# Calculated gap between filled and empty levels and change in volume per atom of scandium-doped crystals

For 12 scandium-doped crystals, the table gives gap between filled and empty levels and change in volume per atom as calculated with PBEsol in VASP 6.6.1.

\begin{tabular}{lrrrr}
\hline
crystal & crystal structure & defect & gap between filled and empty levels (eV) & change in volume (\%) \\
\hline
CaMoO4 & I4\_1/a & Sc-doped, cell of 48 atoms & 0.00 & -2.7 \\
InCuO2 & R-3m & Sc-doped, cell of 28 atoms & 0.68 & -1.0 \\
CaHgSO & P6\_3mc & Sc-doped, +1.6\% biaxial strain in the (0001) plane, cell of 32 atoms & 0.00 & -0.3 \\
HfTiO4 & Pmc2\_1 & Sc-doped, cell of 24 atoms & 0.00 & 3.7 \\
Hf2GeSnO8 & Immm & Sc-doped, cell of 36 atoms & 0.00 & 0.1 \\
Al5GaN6 & P3m1 & Sc-doped, cell of 48 atoms & 3.38 & 1.4 \\
Al5Ga3N8 & Pm & Sc-doped, cell of 32 atoms & 3.16 & 1.9 \\
YGaN2 & P-4m2 & Sc-doped, cell of 32 atoms & 0.58 & -1.5 \\
ZrSiC2 & P3m1 & Sc-doped, cell of 32 atoms & 0.00 & -0.5 \\
Al3GaO6 & R3 & Sc-doped, cell of 40 atoms & 4.65 & 2.3 \\
AlBN2 & P3m1 & Sc-doped, −2\% biaxial strain in the (0001) plane, cell of 32 atoms & 2.76 & 1.5 \\
YH3O3 & P6\_3 & Sc-doped, cell of 28 atoms & 3.94 & -2.1 \\
\hline
\end{tabular}

Here the gap between filled and empty levels says little about the change in volume per atom. The mean gap between filled and empty levels is 3.49 eV among the 4 crystals that contain aluminium and 0.65 eV among the rest.